# Crystals of space group P4/mmm: calculated density, effective electron mass, effective hole mass and minimum direct gap

Listed below are 9 crystals of space group P4/mmm with their density, effective electron mass, effective hole mass and minimum direct gap, all calculated with PBEsol using the unnamed plane-wave code.

<table>
<tr><th>crystal</th><th>density (g/cm³)</th><th>electron mass (mₑ)</th><th>hole mass (mₑ)</th><th>minimum direct gap (eV)</th></tr>
<tr><td>Ca3ZrHf2O9</td><td>5.80</td><td>0.51</td><td>1.284</td><td>3.70</td></tr>
<tr><td>Ba3Hf2SnO9</td><td>8.01</td><td>0.44</td><td>1.291</td><td>2.92</td></tr>
<tr><td>BaHfAl2O6</td><td>7.47</td><td>0.53</td><td>1.952</td><td>2.54</td></tr>
<tr><td>Ba3ZrSn2O9</td><td>6.89</td><td>0.26</td><td>1.828</td><td>1.87</td></tr>
<tr><td>Ba2Ti3SnO9</td><td>6.13</td><td>0.60</td><td>1.194</td><td>1.52</td></tr>
<tr><td>Ba3Hf2PbO9</td><td>8.40</td><td>0.33</td><td>0.642</td><td>1.32</td></tr>
<tr><td>ZrPbSeO2</td><td>7.31</td><td>0.13</td><td>0.169</td><td>1.01</td></tr>
<tr><td>SrTiAl2O6</td><td>4.85</td><td>0.88</td><td>0.627</td><td>0.90</td></tr>
<tr><td>SrTiGa2O6</td><td>5.73</td><td>0.95</td><td>0.917</td><td>0.84</td></tr>
</table>

- As a tendency, the effective hole mass increases with the minimum direct gap.
- Ca3ZrHf2O9 has a larger minimum direct gap than BaHfAl2O6, 3.70 eV against 2.54 eV. Its effective hole mass is nevertheless smaller, 1.284 mₑ against 1.952 mₑ.
- Crystals that contain hafnium, 4 in number, have a mean minimum direct gap of 2.62 eV, while the rest average 1.23 eV.
- Of all entries, Ca3ZrHf2O9 has the largest minimum direct gap (3.70 eV) and SrTiGa2O6 the smallest minimum direct gap (0.84 eV).